Films that contain hydrogen: band gap and surface energy

The band gap and surface energy of 10 films that contain hydrogen are collected here. Each value is the result of a calculation with r2SCAN in the unnamed code.

```
crystal          crystal structure    film  band gap (eV)  surface energy (J/m²)
ThPd2H2(11-20)              P6/mmm   6.9 Å           0.00                   1.23
LaNiSnH2(11-20)           P6_3/mmc   4.4 Å           0.00                   1.12
NaHO(010)                   P2_1/m   8.4 Å           3.28                   0.52
Li2HIO(001)                   Pnma   9.7 Å           4.39                   0.24
CaPbH4(100)                 Pmn2_1   7.2 Å           1.72                   0.28
InHO2(100)                  Pmn2_1  11.7 Å           2.16                   1.41
LaH3(110)                    Fm-3m   7.8 Å           1.49                   0.75
Li4HN(110)                  I4_1/a   6.8 Å           2.11                   0.85
HC2N3(110)                  Cmc2_1   7.7 Å           3.38                   0.32
TiH2(110)                 fluorite  10.9 Å           0.00                   1.73
```

- TiH2(110) has the highest surface energy in the table, 1.73 J/m². The lowest surface energy belongs to Li2HIO(001), at 0.24 J/m².
- The surface energy mostly runs against the band gap. A larger band gap usually comes with a lower surface energy.
- Compare InHO2(100) with LaH3(110). With 2.16 eV against 1.49 eV, InHO2(100) has the larger band gap. Its surface energy, however, is higher, at 1.41 J/m² against 0.75 J/m².
- NaHO(010) and CaPbH4(100) form a further exception. For NaHO(010) the band gap is 3.28 eV and for CaPbH4(100) it is 1.72 eV, so NaHO(010) has the larger band gap. Even so, the surface energy of NaHO(010), 0.52 J/m², is higher than that of CaPbH4(100), 0.28 J/m².